Poisson's ratio, volume per atom and bulk modulus of crystals that contain scandium

This page collects calculated values of Poisson's ratio, volume per atom and bulk modulus for 8 crystals that contain scandium. All calculations were carried out in UPET with PET-OMat-S.

```
crystal             structure  Poisson's ratio  volume per atom (Å³)  bulk modulus (GPa)
ScAlO3       cubic perovskite           0.2456                   9.7               206.7
Sc3InN4                P4/mmm           0.2215                  11.9               182.3
ScAl3N4                 P-43m           0.2902                  11.6               170.4
Sc2MnS3                  Immm           0.3332                  17.5               105.2
ScAuSn           half-Heusler           0.3014                  23.0                86.7
Sc3AlGa4S12                R3           0.3857                  19.8                70.3
ScSb                rock salt           0.2868                  25.6                63.9
ScTlAg2S4                 I-4           0.4118                  25.4                50.9
```

The Poisson's ratio is highest for ScTlAg2S4 and lowest for Sc3InN4, with values of 0.4118 and 0.2215 respectively. The bulk moduli and Poisson's ratios broadly run against each other: where the bulk modulus is higher, the Poisson's ratio is mostly lower. The trend does not hold for Sc2MnS3 and ScSb. Although the bulk modulus of Sc2MnS3 is higher (105.2 GPa compared with 63.9 GPa), its Poisson's ratio of 0.3332 is higher than the 0.2868 of ScSb.